Here are band gaps for 6 crystals of space group P4mm that contain oxygen. The calculations used PW91 and were carried out in SIESTA. The structures used here come from an earlier relaxation with PBEsol. The column of mean atomic mass comes from the chemical formula alone.

| crystal | band gap (eV) | mean atomic mass (u) |
|---|---|---|
| SrCaTi2O6 | 1.8 | 32 |
| Sr2ZrHfO6 | 3.4 | 54 |
| AlBiO3 | 1.9 | 57 |
| ScBiO3 | 1.3 | 60 |
| BiFeO3 | 0.0 | 63 |
| RuBiO3 | 0.0 | 72 |

Crystals with a larger band gap mostly have a lower mean atomic mass. Sr2ZrHfO6 and SrCaTi2O6 are one exception to this. The band gap of Sr2ZrHfO6 is larger (3.4 eV against 1.8 eV). Its mean atomic mass is higher (54 u against 32 u).